## Table of mean nearest-neighbour distance, elastic constant C12 and elastic constant C11 for crystals of three elements

Below are 19 crystals of three elements. For each, the mean nearest-neighbour distance, elastic constant C12 and elastic constant C11 were calculated. The calculations used PET-OMat-S in UPET.

<table>
<tr><th>crystal</th><th>structure</th><th>mean nearest-neighbour distance (Å)</th><th>C12 (GPa)</th><th>C11 (GPa)</th></tr>
<tr><td>TiVHg</td><td>I4mm</td><td>2.782</td><td>57.2</td><td>195</td></tr>
<tr><td>Be2Cd3S5</td><td>R3m</td><td>2.290</td><td>43.4</td><td>81</td></tr>
<tr><td>HfNb3N4</td><td>R-3m</td><td>2.225</td><td>190.9</td><td>393</td></tr>
<tr><td>Ni3Bi3S8</td><td>R-3m</td><td>2.356</td><td>45.5</td><td>90</td></tr>
<tr><td>Mg6AuPd</td><td>P4/mmm</td><td>2.976</td><td>56.9</td><td>63</td></tr>
<tr><td>Co2NiGe</td><td>Heusler</td><td>2.453</td><td>192.7</td><td>188</td></tr>
<tr><td>Ti2Nb3Ge3</td><td>P6_3/mcm</td><td>2.640</td><td>197.2</td><td>237</td></tr>
<tr><td>TiAl2W</td><td>I4/mmm</td><td>2.755</td><td>188.6</td><td>152</td></tr>
<tr><td>AuIrS2</td><td>R-3m</td><td>2.335</td><td>63.1</td><td>155</td></tr>
<tr><td>NiCuSn</td><td>P3m1</td><td>2.529</td><td>87.6</td><td>86</td></tr>
<tr><td>Fe3Ni2Rh</td><td>P3m1</td><td>2.456</td><td>141.4</td><td>314</td></tr>
<tr><td>Ca2HgSb</td><td>Heusler</td><td>3.322</td><td>38.0</td><td>29</td></tr>
<tr><td>CdCo3O4</td><td>P-4m2</td><td>2.030</td><td>77.1</td><td>175</td></tr>
<tr><td>Co2NiCu</td><td>P3m1</td><td>2.454</td><td>133.5</td><td>298</td></tr>
<tr><td>CdAl2O4</td><td>spinel</td><td>1.986</td><td>150.2</td><td>237</td></tr>
<tr><td>LiAuI2</td><td>R3m</td><td>2.796</td><td>21.0</td><td>36</td></tr>
<tr><td>Mn2ZnPd</td><td>P4/mmm</td><td>2.667</td><td>128.4</td><td>104</td></tr>
<tr><td>SrZnO2</td><td>P4/mmm</td><td>2.196</td><td>141.7</td><td>195</td></tr>
<tr><td>KCo2Hg9</td><td>P6/mmm</td><td>2.852</td><td>35.7</td><td>51</td></tr>
</table>

Crystals with a higher elastic constant C12 mostly have a higher elastic constant C11 as well. Check Co2NiGe and Fe3Ni2Rh for yourself. Co2NiGe has the higher elastic constant C12 (192.7 GPa, against 141.4 GPa for Fe3Ni2Rh), yet its elastic constant C11 (188 GPa) is lower than that of Fe3Ni2Rh (314 GPa). Compare HfNb3N4 and Co2NiGe. Their elastic constant C12 is close, at 190.9 GPa and 192.7 GPa. Their elastic constant C11 is far apart, at 393 GPa and 188 GPa.